The formation energy and band gap of 11 crystals of space group Cc were calculated with PBE, using CP2K, and are given in the table. Mean atomic mass is not a calculated result. It follows from the formula.

| crystal | mean atomic mass (u) | formation energy (eV/atom) | band gap (eV) |
|---|---|---|---|
| Li2VO3 | 18.80 | -2.2843 | 0.00 |
| YAlGaN3 | 37.94 | -1.1495 | 2.48 |
| Al3As2P | 43.63 | -0.5297 | 1.52 |
| Ga2PbO4 | 58.66 | -1.6006 | 3.39 |
| Lu4NbAlO10 | 61.23 | -3.2096 | 3.47 |
| Lu4NbGaO10 | 63.91 | -3.0332 | 3.44 |
| Lu4NbInO10 | 66.72 | -2.9501 | 2.94 |
| In2PbO4 | 71.55 | -1.2545 | 2.40 |
| BaSeS | 82.79 | -1.4209 | 0.98 |
| LaPd3I2N2 | 92.50 | -0.2136 | 0.00 |
| HfAu2S3 | 111.44 | -0.6960 | 2.07 |

Band gap tends to be smaller where formation energy is higher. YAlGaN3 and Li2VO3 go against this: YAlGaN3 has the higher formation energy (-1.1495 eV/atom against -2.2843 eV/atom) but the larger band gap (2.48 eV against 0.00 eV). Band gap decreases steadily down the group (Lu4NbAlO10 3.47 eV, Lu4NbGaO10 3.44 eV, Lu4NbInO10 2.94 eV). The 3 crystals that contain lutetium have a mean band gap of 3.28 eV, the rest 1.60 eV.